**Ruthenium vacancies in crystals that contain ruthenium: density of states near the Fermi level, maximum shift of a host atom and outward shift of the neighbours**

For 7 ruthenium vacancies in crystals that contain ruthenium, the density of states near the Fermi level, maximum shift of a host atom and outward shift of the neighbours below were calculated with r2SCAN in VASP.

| crystal | crystal structure | defect | DOS within 0.4 eV of the Fermi level (states/eV per atom) | max. shift of a host atom (Å) | mean outward shift of neighbours (Å) |
|---|---|---|---|---|---|
| RuC2 | Pmmn | Ru vacancy, cell of 23 atoms | 0.51 | 0.3 | 0.27 |
| BaRu2As2 | I4/mmm | Ru vacancy, cell of 24 atoms | 0.44 | 0.1 | −0.11 |
| TiRu | CsCl type | Ru vacancy, cell of 31 atoms | 0.34 | 0.1 | −0.06 |
| Al2CoRu | P4/mmm | Ru vacancy, cell of 31 atoms | 0.48 | 0.0 | 0.01 |
| Al4CuRu | R-3m | Ru vacancy, cell of 23 atoms | 0.37 | 0.0 | 0.03 |
| Ir5Ru3 | Amm2 | Ru vacancy (site 2 of 3), cell of 31 atoms | 0.98 | 0.0 | −0.01 |
| Ru3Sb | Cu3Au type | Ru vacancy, cell of 31 atoms | 1.49 | 0.0 | 0.00 |

The outward shift of the neighbours gives no clear guide to the density of states near the Fermi level here. The outward shift of the neighbours ranges from −0.11 Å for the Ru vacancy in BaRu2As2 to 0.27 Å for the Ru vacancy in RuC2.